# Summary of mean nearest-neighbour distance and minimum direct gap for crystals of three elements

The mean nearest-neighbour distance and minimum direct gap of 11 crystals of three elements were calculated with CP2K at the rev-vdW-DF2 level and are collected in the table. Unlike the other columns, the mean atomic mass comes straight from the formula rather than from the calculations.

| crystal | structure | mean atomic mass (u) | mean nearest-neighbour distance (Å) | minimum direct gap (eV) |
|---|---|---|---|---|
| Ge2Sb2Te5 | P-3m1 | 114 | 3.04 | 0.380 |
| Cs3RbCl4 | Im-3m | 78 | 3.53 | 4.875 |
| BaLiAs | P-6m2 | 73 | 2.90 | 0.519 |
| K2PdBr4 | P4/mmm | 72 | 2.74 | 0.935 |
| ZrWO5 | Pm | 51 | 1.90 | 1.077 |
| NbS2Cl2 | C2/m | 46 | 2.35 | 1.325 |
| Mg2CdS3 | I-4m2 | 43 | 2.49 | 2.155 |
| Al2CdS4 | I-4 | 42 | 2.31 | 2.807 |
| ZrSiO4 | Cmmm | 31 | 1.86 | 1.413 |
| MgCO3 | R-3c | 17 | 1.47 | 5.513 |
| B2PN | P3m1 | 17 | 1.70 | 1.086 |

Crystals with a higher mean atomic mass tend to have a larger mean nearest-neighbour distance as well. Compare ZrWO5 and Mg2CdS3: 51 u against 43 u for the mean atomic mass, but 1.90 Å against 2.49 Å for the mean nearest-neighbour distance, so the mean nearest-neighbour distance of ZrWO5 is smaller despite its higher mean atomic mass. The mean nearest-neighbour distance ranges from 1.47 Å for MgCO3 to 3.53 Å for Cs3RbCl4.